Here are the work function, surface energy, mean nearest-neighbour distance and density of states near the Fermi level I calculated for 11 films with (11-20) faces, using AM05 as implemented in SIESTA.

```
crystal         crystal structure    film  work function (eV)  surface energy (J/m²)  mean nearest-neighbour distance (Å)  DOS within 0.2 eV of the Fermi level (states/eV per atom)
NiRu2(11-20)                P-3m1   5.3 Å                4.17                  3.157                                 2.46                                                       1.48
ZrHf(11-20)               WC type   4.8 Å                2.64                  2.042                                 2.94                                                       1.35
Cd2NF(11-20)                 R-3m   3.5 Å                4.25                  0.989                                 2.22                                                       0.36
CaMg(11-20)                  R-3m   3.7 Å                1.77                  0.740                                 3.38                                                       0.96
RbLi4La(11-20)             P6/mmm   7.8 Å                1.90                  0.354                                 3.20                                                       0.73
SbAs(11-20)                   R3m   4.0 Å                4.28                  0.300                                 2.73                                                       0.24
LiVO2(11-20)                 R-3m   4.1 Å                2.83                  1.526                                 1.92                                                       0.23
TiRh(11-20)                  R-3m  10.2 Å                3.34                  2.127                                 2.57                                                       1.08
Na3N(11-20)                P6/mmm   8.9 Å                1.49                  0.346                                 2.38                                                       0.29
AlCoRh(11-20)                P3m1   6.7 Å                4.08                  2.366                                 2.43                                                       1.12
InCu2Sb(11-20)              P-6m2  10.5 Å                4.35                  1.015                                 2.58                                                       0.41
```

InCu2Sb(11-20) comes out with the largest work function in the table (4.35 eV), and Na3N(11-20) with the smallest work function (1.49 eV). Sorting the table by surface energy does not bring the work function into any recognisable order.